# Calculation results for crystals of space group P4/mmm, Young's modulus, density and elastic constant C13

This table holds calculated Young's modulus, density and elastic constant C13 for 11 crystals of space group P4/mmm. The method was MACE-MPA-0, run in MACE.

\begin{tabular}{lrrr}
\hline
crystal & Young's modulus (GPa) & density (g/cm³) & C13 (GPa) \\
\hline
Zr2Ta2PC2N & 324 & 9.9 & 101 \\
Ge3PbTeSe3 & 69 & 6.3 & 11 \\
KLaSn2O6 & 208 & 6.1 & 91 \\
SrMgTe2 & 58 & 4.6 & 16 \\
NbRh & 199 & 10.2 & 148 \\
Mg2SnPBr3 & 49 & 4.0 & 16 \\
La2InCu & 49 & 6.9 & 40 \\
V3Cd8Pd & 68 & 8.4 & 61 \\
SrTiAl2O6 & 263 & 4.7 & 97 \\
Cs2AuAsI6 & 22 & 5.0 & 8 \\
La2TiGaO6 & 224 & 6.7 & 140 \\
\hline
\end{tabular}

Crystals with a higher Young's modulus mostly have a higher elastic constant C13 as well. Ge3PbTeSe3 and La2InCu break the tendency. With 69 GPa, the Young's modulus of Ge3PbTeSe3 is higher than the 49 GPa of La2InCu. Its elastic constant C13, 11 GPa, is lower than the 40 GPa of La2InCu.

The tendency fails for SrTiAl2O6 and NbRh too. With 263 GPa against 199 GPa, SrTiAl2O6 has the higher Young's modulus. Its elastic constant C13, 97 GPa, is lower than the 148 GPa found for NbRh. In elastic constant C13, NbRh leads the table with 148 GPa. Cs2AuAsI6 comes last with 8 GPa. Averaged over the 3 crystals that contain oxygen, the elastic constant C13 is 109 GPa. Averaged over the others, it is 50 GPa.